For 15 crystals of space group Pnma, the minimum optical phonon frequency, lattice parameter b and entropy at 298 K were calculated with PBEsol in Quantum ESPRESSO. The values are given below.

| crystal | min. optical phonon at Γ (cm⁻¹) | b (Å) | entropy at 298 K (J/(K·mol of atoms)) |
|---|---|---|---|
| Ba2Si | 38.57 | 5.2780 | 47 |
| Sr2Si | 61.76 | 5.0867 | 41 |
| TlAgTe | 24.22 | 4.8406 | 57 |
| Ca2Si | 94.74 | 4.7860 | 32 |
| BaCl2 | 32.99 | 4.6861 | 42 |
| TlAgSe | 23.15 | 4.6091 | 54 |
| BaH2 | 60.57 | 4.1142 | 19 |
| LaGe | 69.62 | 4.0839 | 41 |
| LaSi | 79.97 | 3.9623 | 34 |
| ZrPtSi | 80.90 | 3.8831 | 29 |
| ZrPdSi | 109.93 | 3.8706 | 27 |
| SrH2 | 80.66 | 3.8094 | 16 |
| TiSi | 170.77 | 3.6215 | 20 |
| CaF2 | 85.02 | 3.5612 | 24 |
| CaH2 | 127.29 | 3.5293 | 12 |

Crystals with a higher entropy at 298 K mostly have a larger lattice parameter b as well. Against the tendency, the lattice parameter b of TlAgSe is smaller than that of Sr2Si (4.6091 Å against 5.0867 Å), although TlAgSe has the higher entropy at 298 K (54 J/(K·mol of atoms) against 41 J/(K·mol of atoms)).